For 16 crystals of three elements, we calculated the minimum direct gaps with r2SCAN, using GPAW. The results are collected in the table below. Keep in mind that the mean atomic mass comes from the formula alone, not from the calculations.

| crystal | structure | minimum direct gap (eV) | mean atomic mass (u) |
|---|---|---|---|
| ZnCd3Te4 | Cm | 1.2 | 114.1 |
| Cd3TeS2 | Cmc2_1 | 1.4 | 88.2 |
| ScTlS2 | P6_3/mmc | 2.0 | 78.4 |
| ZnBe2Br6 | C222 | 4.3 | 62.5 |
| Sn2OF2 | P4_2/nmc | 2.7 | 58.3 |
| Cs2CO3 | P6_3/mcm | 3.9 | 54.3 |
| Rb3ScCl6 | Fm-3m | 4.6 | 51.4 |
| CsSbF6 | R-3 | 6.6 | 46.1 |
| ZnAgF3 | Pnma | 2.1 | 46.0 |
| MgCu2S2 | I4/mmm | 0.7 | 43.1 |
| HfTi3O8 | Pm | 3.6 | 37.5 |
| RbAsF6 | R-3 | 6.5 | 34.3 |
| Al5AsP4 | I-4 | 2.3 | 33.4 |
| Ge2SiN4 | P2_1/m | 3.6 | 32.8 |
| AlCuO2 | P6_3/mmc | 2.8 | 30.6 |
| B5As2P3 | Imm2 | 1.5 | 29.7 |

The minimum direct gap ranges from 0.7 eV for MgCu2S2 to 6.6 eV for CsSbF6. The mean atomic mass does not follow the minimum direct gap in any clear way in this set.